I ran 6 point defects in crystals that contain gallium through GPAW at the PBE level. The table gives their substitution energy, change in volume per atom and maximum gap near the Fermi level.

| crystal | crystal structure | defect | substitution energy (eV) | change in volume (%) | max. gap near the Fermi level (eV) |
|---|---|---|---|---|---|
| GaAlAs2 | Pmn2_1 | Pb-doped, cell of 32 atoms | 1.9 | 2.769 | 0.42 |
| Al5GaAs6 | P3m1 | Zn-doped, cell of 36 atoms | 1.2 | -0.093 | 0.94 |
| VGaC2 | R3m | W-doped, cell of 28 atoms | 0.2 | 0.989 | 0.57 |
| SrAlGaTe4 | I222 | Cs-doped, cell of 28 atoms | 2.2 | 4.475 | 0.94 |
| AlGa2As3 | I-4m2 | Si-doped, cell of 30 atoms | 1.4 | 0.484 | 0.55 |
| LiGaS2 | I-42d | Br-doped, cell of 32 atoms | 1.4 | 2.502 | 2.33 |

The largest change in volume per atom in the table belongs to Cs-doped SrAlGaTe4 (4.475 %). The smallest belongs to Zn-doped Al5GaAs6 (-0.093 %). Substitution energy and change in volume per atom tend to go together. Where the substitution energy is higher, the change in volume per atom is usually larger too. W-doped VGaC2 and Zn-doped Al5GaAs6 are a counterexample. With 1.2 eV against 0.2 eV, Zn-doped Al5GaAs6 has the higher substitution energy. But its change in volume per atom is smaller: -0.093 %, against 0.989 % for W-doped VGaC2. The energies are for neutral defects, with atoms exchanged with the pure elements.